This page collects calculated change in volume per atom, maximum gap near the Fermi level and distance to the site's neighbours for 10 point defects in crystals that contain silicon. The calculations used r2SCAN in VASP.

\begin{tabular}{lrrrrr}
\hline
crystal & crystal structure & defect & change in volume (\%) & max. gap near the Fermi level (eV) & mean distance to neighbours (Å) \\
\hline
SiSn & P-6m2 & 5.56\% Pb & 0.43 & 0.2 & 2.713 \\
Si5Ge & Cmc2\_1 & Al-doped, cell of 36 atoms & 0.34 & 0.3 & 2.463 \\
Si3Ge & P-6m2 & B-doped, cell of 32 atoms & -2.82 & 0.5 & 2.108 \\
ZrSiC2 & R3m & 25\% Sb & -0.04 & 0.6 & 2.158 \\
SiGe & I-4m2 & Al-doped, cell of 30 atoms & 0.85 & 0.7 & 2.450 \\
Si & diamond & Sb-doped, cell of 54 atoms & 0.89 & 0.8 & 2.557 \\
Si3Ge3N8 & R-3m & S-doped, cell of 28 atoms & 5.13 & 1.2 & 2.214 \\
ZnSiAs2 & I-42d & Cd-doped, cell of 32 atoms & 1.47 & 1.4 & 2.584 \\
SiC & P6\_3mc & 3.12\% Ga & 0.61 & 1.8 & 1.995 \\
Si3N4 & I-43d & Ga-doped, cell of 28 atoms & 2.20 & 4.5 & 1.904 \\
\hline
\end{tabular}

S-doped Si3Ge3N8 has the largest change in volume per atom here (5.13 %). B-doped Si3Ge has the smallest (−2.82 %). Where the maximum gap near the Fermi level is larger, the change in volume per atom is usually larger too. B-doped Si3Ge and SiSn with 5.56% Pb go against this tendency. B-doped Si3Ge has the larger maximum gap near the Fermi level (0.5 eV against 0.2 eV), but its change in volume per atom is smaller (−2.82 % against 0.43 %).